Calculated density and mean nearest-neighbour distance of crystals of three elements

The following table gives density and mean nearest-neighbour distance for 14 crystals of three elements. The values were obtained with PET-MAD-S 1.6, as implemented in UPET. Mean atomic masses are obtained from the chemical formula, not from the calculations.

```
crystal    structure  density (g/cm³)  mean atomic mass (u)  mean nearest-neighbour distance (Å)
In2BN3        Cmc2_1             6.91                  47.1                                 1.78
HfGe5N8           Pm             5.94                  46.7                                 1.84
TaSiC2         P-4m2             7.92                  58.3                                 1.96
TaWO4           Cmmm            10.43                  71.5                                 1.99
NaTaO3           R3c             7.08                  50.4                                 2.03
Hf3SnO8         Pmm2             9.63                  65.2                                 2.04
K3SiF7        P4/mbm             2.88                  25.3                                 2.06
TaWN2           Imm2            15.62                  98.2                                 2.19
Hf3Ni2Si3       Cmcm            10.19                  92.1                                 2.44
Ga2SbAs         Ima2             5.41                  84.0                                 2.51
Cd5Se2S3          Cm             5.08                  81.6                                 2.57
In3AsP2         P3m1             5.01                  80.2                                 2.57
Nb3Al2Mo3       Pmm2             7.91                  77.6                                 2.60
AlIn2Sb3        P3m1             5.21                 103.7                                 2.75
```

Crystals with a larger mean nearest-neighbour distance mostly have a higher mean atomic mass as well. Nb3Al2Mo3 does not follow this tendency: its mean nearest-neighbour distance is larger than that of TaWN2 (2.60 Å compared with 2.19 Å), yet its mean atomic mass is lower (77.6 u compared with 98.2 u). Of the crystals listed, AlIn2Sb3 has the largest mean nearest-neighbour distance (2.75 Å) and In2BN3 the smallest (1.78 Å). A similar mean nearest-neighbour distance does not imply a similar mean atomic mass: Hf3SnO8 and K3SiF7 have 2.04 Å and 2.06 Å in the first, but 65.2 u and 25.3 u in the second.